### The distance to the site's neighbours and maximum atomic spin moment of selected point defects in crystals that contain iron, as calculated

What follows is a table of distance to the site's neighbours and maximum atomic spin moment for 10 point defects in crystals that contain iron, computed with VASP at the PBEsol level.

| crystal | crystal structure | defect | mean distance to neighbours (Å) | max. spin moment of an atom (μB) |
|---|---|---|---|---|
| Fe5Ni3 | C222 | 10% Zn, +2% biaxial strain in the (001) plane | 2.525 | 2.6 |
| LuFe2 | cubic Laves | Cu-doped, cell of 24 atoms | 2.537 | 1.7 |
| FeCo2B | Pnma | 12.5% Mn | 2.118 | 2.6 |
| FeNiI4 | – | 6.25% Te, sheet | 2.542 | 3.2 |
| CrFeO3 | R-3 | Pt-doped, cell of 40 atoms | 2.021 | 3.7 |
| ZrFe2 | cubic Laves | Pt-doped, cell of 24 atoms | 2.544 | 1.7 |
| Fe3O4 | Fd-3m | Cr-doped, cell of 28 atoms | 1.965 | 3.5 |
| ScFeBi2O6 | R3 | Sn-doped, cell of 30 atoms | 2.140 | 3.9 |
| Fe9Co7 | Pm-3m | Pt-doped, cell of 32 atoms | 2.522 | 2.7 |
| GaFe3 | Cu3Au type | 25% Zn | 2.538 | 2.3 |

As a rule, though not without exceptions, the crystals whose maximum atomic spin moment is larger are those whose distance to the site's neighbours is smaller. Set against Fe5Ni3 with 10% Zn, FeNiI4 with 6.25% Te breaks the pattern: with 3.2 μB its maximum atomic spin moment is larger than the 2.6 μB of Fe5Ni3 with 10% Zn, but with 2.542 Å its distance to the site's neighbours is larger than the 2.525 Å of Fe5Ni3 with 10% Zn. For the 3 crystals that contain oxygen, the mean maximum atomic spin moment comes to 3.7 μB, against 2.4 μB for the other entries.